Here we have 12 crystals of 5 elements. Their effective hole mass, band gap and effective electron mass were computed with LDA, using SIESTA. The crystal structures had been relaxed beforehand, using PBE. The formula alone gives the mean atomic mass, so that column does not depend on the calculations.

```
crystal         structure  hole mass (mₑ)  band gap (eV)  electron mass (mₑ)  mean atomic mass (u)
AlGa2In3AsP5           P1           0.143           0.64                 0.1                    62
Al5GaIn6As2P10         P1           0.200           1.04                 0.1                    56
Al2GaInAs2P2         P3m1           0.267           0.69                 0.1                    56
Al4GaInAs4P2         Pmm2           0.199           1.27                 0.1                    55
HfZnCdGeO6             R3           2.240           2.26                 0.3                    52
Rb2Al2BiSbO7         P3m1           1.706           3.14                 0.8                    51
ZrHfSiGeO8            I-4           1.504           3.86                 1.5                    42
NaLiTaNbO6             R3           2.843           3.07                 1.3                    40
Sc2Al2GaInN6         Amm2           0.605           0.67                 0.3                    34
MgZnSiGeO6             R3           3.140           3.32                 0.3                    29
KBe2BCl2O3            R32           1.964           5.33                 0.5                    21
KBe2BH2O3             R32           2.041           4.48                 0.7                    13
```

For the effective hole mass, the extremes are MgZnSiGeO6 (3.140 mₑ) and AlGa2In3AsP5 (0.143 mₑ). For most of these crystals, a larger effective hole mass goes along with a lower mean atomic mass. The tendency does not hold for HfZnCdGeO6 and Sc2Al2GaInN6. The effective hole mass is 2.240 mₑ for HfZnCdGeO6 and 0.605 mₑ for Sc2Al2GaInN6, while the mean atomic mass is 52 u and 34 u respectively, so the mean atomic mass of HfZnCdGeO6 is higher. Averaged over the 5 crystals that contain indium, the effective hole mass is 0.283 mₑ, compared with 2.205 mₑ for the rest.